Formation energy, volume per atom and maximum zone-centre phonon frequency without LO shift across crystals of space group P6_3/mmc

This brief covers 8 crystals of space group P6_3/mmc. For each, it gives formation energy, volume per atom and maximum zone-centre phonon frequency without LO shift. The values come from PET-OMat-S calculations run in UPET.

```json
[
  {"crystal": "V3Pb", "formation energy (eV/atom)": 0.209, "volume per atom (Å³)": 16.464, "max. phonon at Γ, no LO shift (cm⁻¹)": 263.7},
  {"crystal": "FeRu3", "formation energy (eV/atom)": 0.057, "volume per atom (Å³)": 12.926, "max. phonon at Γ, no LO shift (cm⁻¹)": 255.3},
  {"crystal": "BaNiS3", "formation energy (eV/atom)": -0.913, "volume per atom (Å³)": 21.950, "max. phonon at Γ, no LO shift (cm⁻¹)": 337.6},
  {"crystal": "NiSiGe", "formation energy (eV/atom)": 0.323, "volume per atom (Å³)": 14.269, "max. phonon at Γ, no LO shift (cm⁻¹)": 285.0},
  {"crystal": "Na3As", "formation energy (eV/atom)": -0.416, "volume per atom (Å³)": 25.496, "max. phonon at Γ, no LO shift (cm⁻¹)": 200.6},
  {"crystal": "AlW3C2", "formation energy (eV/atom)": 0.072, "volume per atom (Å³)": 12.512, "max. phonon at Γ, no LO shift (cm⁻¹)": 639.9},
  {"crystal": "CuAgN", "formation energy (eV/atom)": 0.745, "volume per atom (Å³)": 13.053, "max. phonon at Γ, no LO shift (cm⁻¹)": 475.6},
  {"crystal": "RuMoN2", "formation energy (eV/atom)": -0.013, "volume per atom (Å³)": 10.047, "max. phonon at Γ, no LO shift (cm⁻¹)": 554.0}
]
```

The volume per atom and the maximum zone-centre phonon frequency without LO shift tend to move in opposite directions. Crystals with a larger volume per atom mostly have a lower maximum zone-centre phonon frequency without LO shift. BaNiS3 goes against this trend. Its volume per atom is larger than that of FeRu3, 21.950 Å³ against 12.926 Å³. Yet its maximum zone-centre phonon frequency without LO shift is higher, 337.6 cm⁻¹ against 255.3 cm⁻¹. FeRu3 and CuAgN have nearly the same volume per atom: 12.926 Å³ and 13.053 Å³. Their maximum zone-centre phonon frequencies without LO shift differ clearly: 255.3 cm⁻¹ and 475.6 cm⁻¹. The largest volume per atom belongs to Na3As, at 25.496 Å³. The smallest belongs to RuMoN2, at 10.047 Å³.